The table lists 14 point defects in crystals that contain aluminium with their outward shift of the neighbours and maximum shift of a host atom. All values were calculated with r2SCAN in the unnamed code.

```
crystal      crystal structure                                                      defect  mean outward shift of neighbours (Å)  max. shift of a host atom (Å)
Al2Ga2SbAs3               Amm2                  As vacancy (site 2 of 2), cell of 47 atoms                                 -0.17                          0.580
MnAl2O4                 spinel                                 O vacancy, cell of 55 atoms                                 -0.07                          0.333
AlGa3InP5                  R3m                  Ga vacancy (site 1 of 3), cell of 39 atoms                                 -0.03                          0.079
Al                         fcc                                Al vacancy, cell of 26 atoms                                 -0.03                          0.026
Al10WMo                   P312                  Al vacancy (site 5 of 5), cell of 35 atoms                                 -0.02                          0.139
Al4Ga2P3N3                P3m1                   N vacancy (site 1 of 3), cell of 47 atoms                                 -0.02                          0.411
TiNbAl2Ru4                R-3m                         Nb-on-Ti antisite, cell of 32 atoms                                  0.01                          0.020
TaNbAl2O8                   Cm                   O vacancy (site 8 of 8), cell of 35 atoms                                  0.03                          0.074
Al4CuPt                   R-3m                  Al vacancy (4-fold site), cell of 23 atoms                                  0.04                          0.050
AlP                  NiAs type                                Al vacancy, cell of 71 atoms                                  0.05                          0.253
YSc3AlN5                   R3m                   N vacancy (site 3 of 5), cell of 29 atoms                                  0.12                          0.146
Al2In2BiP3                  Pm  Bi-on-In antisite (next to 1 Bi and 3 P), cell of 32 atoms                                  0.19                          0.251
AlGaIn2N4                   Pm                                Al vacancy, cell of 31 atoms                                  0.31                          0.385
AlGaPN                    Pmm2                                Al vacancy, cell of 31 atoms                                  0.34                          0.634
```

We see no clear link between the maximum shift of a host atom and the outward shift of the neighbours in these data. The maximum shift of a host atom ranges from 0.020 Å for the Nb-on-Ti antisite in TiNbAl2Ru4 to 0.634 Å for the Al vacancy in AlGaPN.